A worked example: maximum shift of a host atom, outward shift of the neighbours and defect formation energy in oxygen vacancies in crystals that contain oxygen

We calculated the maximum shift of a host atom, outward shift of the neighbours and defect formation energy of 14 oxygen vacancies in crystals that contain oxygen with PBEsol, running the calculations in GPAW. The table gathers the results.

```
crystal,crystal structure,defect,max. shift of a host atom (Å),mean outward shift of neighbours (Å),defect formation energy (eV)
Mg3CuO4,Pm-3m,"O vacancy (next to 6 Mg), cell of 31 atoms",0.07,0.066,6.5
Mg3ZnSiGeO8,P3m1,"O vacancy (site 3 of 4), cell of 27 atoms",0.15,-0.149,5.9
ZrHf2TiO8,P-42m,"O vacancy (3-fold site), cell of 23 atoms",0.13,-0.011,5.9
TiSi2GeO8,Immm,"O vacancy (next to 2 Si and 1 Ti), cell of 35 atoms",0.19,0.169,5.9
SiGeO4,P2_1/c,"O vacancy (next to 1 Ge and 2 Si), cell of 35 atoms",0.29,-0.032,5.3
ZrHfTi2O8,Pm,"O vacancy (site 1 of 8), cell of 23 atoms",0.14,0.010,5.0
WO2F2,–,"O vacancy, sheet, cell of 19 atoms",2.32,0.148,4.3
Ti3GeO8,Cm,"O vacancy (site 4 of 8), cell of 35 atoms",0.46,0.058,4.2
Hf2SiGeO8,I-4,"O vacancy (next to 1 Ge), cell of 23 atoms",0.35,-0.345,3.9
RuO2,P4_2/mnm,"O vacancy, cell of 23 atoms",0.04,-0.013,3.8
SiGe3N4O2,P1,"O vacancy (next to 2 Ge), cell of 29 atoms",0.31,-0.268,3.2
WMoO6,P4mm,"O vacancy (next to 1 Mo), cell of 31 atoms",0.47,0.472,2.9
ZnCdO2,P4/mmm,"O vacancy (next to 4 Cd and 2 Zn), cell of 31 atoms",0.15,-0.055,2.8
WO3,ReO3 type,"O vacancy, cell of 31 atoms",0.11,0.107,0.5
```

For maximum shift of a host atom and outward shift of the neighbours, this table shows no clear relation. Scanning the outward shift of the neighbours column, you will find the largest value for the O vacancy in WMoO6, at 0.472 Å, and the smallest for the O vacancy in Hf2SiGeO8, at -0.345 Å. A mean outward shift of the neighbours of 0.242 Å for the 3 crystals that contain tungsten stands against -0.052 Å for all the others.

All defects are taken as neutral. Their energies refer to atoms exchanged with the pure elements.